A look at crystals of four elements through their net spin moment per atom and maximum atomic orbital moment

Here are 9 crystals of four elements, each with its net spin moment per atom and maximum atomic orbital moment as calculated by r2SCAN+SOC. The calculations were run in VASP. Before these calculations, each structure was relaxed with another method, r2SCAN.

```
crystal    structure  net moment per atom (μB)  max. orbital moment of an atom (μB)
MnCoPtGe       F-43m                       1.5                                0.039
MnCoRhGe       F-43m                       1.3                                0.033
TaFePb2O6       Pmm2                       0.5                                0.013
Sr2LuFeO6      Fm-3m                       0.3                                0.009
Ba2WMoO6       Fm-3m                       0.2                                0.070
Sr2ZrRuO6       I4/m                       0.2                                0.076
Sr2CaRuO6       I4/m                       0.2                                0.030
ZnCuSn2O6         R3                       0.1                                0.078
Ca2LiRuO6       I4/m                       0.1                                0.082
```

The largest maximum atomic orbital moment belongs to Ca2LiRuO6 (0.082 μB), while Sr2LuFeO6 has the smallest (0.009 μB). On the whole, the maximum atomic orbital moment and the net spin moment per atom move in opposite directions: where the maximum atomic orbital moment is larger, the net spin moment per atom is usually smaller. The tendency does not hold everywhere. Compared with Sr2LuFeO6, MnCoPtGe has a larger maximum atomic orbital moment (0.039 μB against 0.009 μB) but a larger net spin moment per atom (1.5 μB against 0.3 μB).